Overview of mean nearest-neighbour distance and formation energy in crystals that contain oxygen

This page collects the mean nearest-neighbour distance and formation energy of 16 crystals that contain oxygen, as calculated with MACE-MPA-0 in MACE 0.3.16.

```
crystal               mean nearest-neighbour distance (Å)  formation energy (eV/atom)
LaLuO3 (Pnma)                                       2.237                       -3.74
La2LuYO6 (P3m1)                                     2.341                       -3.60
YScO3 (I4/mcm)                                      2.117                       -3.49
ZrHfNb2O8 (Pm)                                      2.052                       -3.06
SrTi2PbO6 (Pmm2)                                    1.997                       -2.89
Li2TiSiO5 (P4/nmm)                                  1.760                       -2.86
Zr2HfTiPb4O12 (Amm2)                                2.089                       -2.58
NaLaSeO (R3m)                                       2.638                       -2.19
Sr2RuSnO6 (P4/mmm)                                  2.181                       -2.09
RbPH2O4 (I-42d)                                     1.477                       -2.01
HfSi2GeN4O2 (P1)                                    1.724                       -1.51
SrRu2PbO6 (Imm2)                                    2.115                       -1.50
Zn2CdO3 (R3)                                        2.032                       -1.40
Pb2As2O7 (Fd-3m)                                    2.055                       -1.18
Bi2O3 (P-4b2)                                       2.193                       -1.17
KLiO (half-Heusler)                                 2.555                       -1.13
```

There is no clear trend linking the formation energy to the mean nearest-neighbour distance in this set. The formation energy is highest for KLiO and lowest for LaLuO3, at -1.13 eV/atom and -3.74 eV/atom respectively.